### Mean nearest-neighbour distance and work function of sheets that contain oxygen

Below are the mean nearest-neighbour distance and work function of 8 sheets that contain oxygen. The values come from PBE+D3(BJ) calculations done in VASP 6.6.1, not from measurement.

| crystal | form | mean nearest-neighbour distance (Å) | work function (eV) |
|---|---|---|---|
| RuCl2O | single layer | 2.11 | 5.665 |
| MoSO | 2 layers | 2.25 | 5.129 |
| TaNbS2O2 | single layer | 2.19 | 6.066 |
| CuSnO2 | 3 layers | 2.02 | 5.135 |
| CoO2 | turned 180°, O over Co | 1.87 | 7.679 |
| FeCoO4 | single layer | 1.88 | 7.508 |
| TaNbO4 | 2 layers | 2.03 | 6.883 |
| NbO2 | 3 layers | 2.08 | 7.080 |

At the top of the range in work function sits CoO2 with 7.679 eV, and at the bottom MoSO with 5.129 eV. As a rule, the work function tends to be smaller where the mean nearest-neighbour distance is larger. Against the tendency, the work function of TaNbS2O2 is larger than that of CuSnO2 (6.066 eV against 5.135 eV), even though TaNbS2O2 has the larger mean nearest-neighbour distance (2.19 Å against 2.02 Å). Compare CuSnO2 (mean nearest-neighbour distance 2.02 Å, work function 5.135 eV) with TaNbO4 (mean nearest-neighbour distance 2.03 Å, work function 6.883 eV): close in the first, clearly apart in the second.